Calculated density and volume per atom for crystals of space group P3m1

We calculated the density and volume per atom of 10 crystals of space group P3m1 with PBEsol, using VASP. The results are shown in the table below. The mean atomic mass is not a result of the calculations. It follows directly from the chemical formula.

| crystal | density (g/cm³) | mean atomic mass (u) | volume per atom (Å³) |
|---|---|---|---|
| Ga3InB2Sb6 | 5.803 | 89.7 | 25.7 |
| Al3Ga3As4P2 | 4.113 | 54.3 | 21.9 |
| InAg2Sn | 8.880 | 112.3 | 21.0 |
| Ag5Au4Sb3 | 12.329 | 141.0 | 19.0 |
| In4AuPd3 | 10.728 | 121.9 | 18.9 |
| MnCrBiP | 8.656 | 86.7 | 16.6 |
| Al3CoAg | 5.445 | 49.5 | 15.1 |
| ZnGeCS | 5.054 | 45.5 | 15.0 |
| Y2AlGaN4 | 4.802 | 41.3 | 14.3 |
| Al5In3N8 | 5.002 | 37.0 | 12.3 |

In this table, a higher mean atomic mass mostly comes with a higher density. We should read this as a tendency, since not every pair of crystals follows it. One exception is given by Al3Ga3As4P2 and ZnGeCS, with values of mean atomic mass of 54.3 u and 45.5 u and values of density of 4.113 g/cm³ and 5.054 g/cm³. Here the crystal with the higher mean atomic mass, Al3Ga3As4P2, has the lower density. Although the atoms in Al3Ga3As4P2 are heavier than those in ZnGeCS, Al3Ga3As4P2 is still the less dense of the two. This follows from density being the mean atomic mass divided by the volume per atom: in Al3Ga3As4P2 each atom takes up 21.9 Å³, compared with 15.0 Å³. Taking the mean density over the 4 crystals that contain aluminium gives 4.841 g/cm³. For the remaining crystals, the mean is 8.575 g/cm³. One point to remember is that some of these crystals exist only on paper. Calculations of this kind do not show whether they can all be made.